# Computed band gaps of crystals of space group P-43m that contain nitrogen

For 6 crystals of space group P-43m that contain nitrogen, the table gives the band gaps. These values come from calculations with LDA, carried out in FLEUR. The geometry of each crystal comes from an earlier relaxation with PBE. The mean atomic mass in the table is taken from the formula rather than from the calculations. Band gaps calculated with LDA are usually smaller than measured ones.

```
crystal,mean atomic mass (u),band gap (eV)
Al3InN4,31,2.39
AlIn3N4,53,0.41
In4As3N,87,0.00
In4P3N,71,0.00
In4Sb3N,105,0.00
ScAl3N4,23,3.15
```

If we separate out the 3 crystals that contain aluminium, their mean band gap is 1.98 eV, against 0.00 eV for the rest. There is an inverse tendency here: a higher mean atomic mass usually comes with a smaller band gap.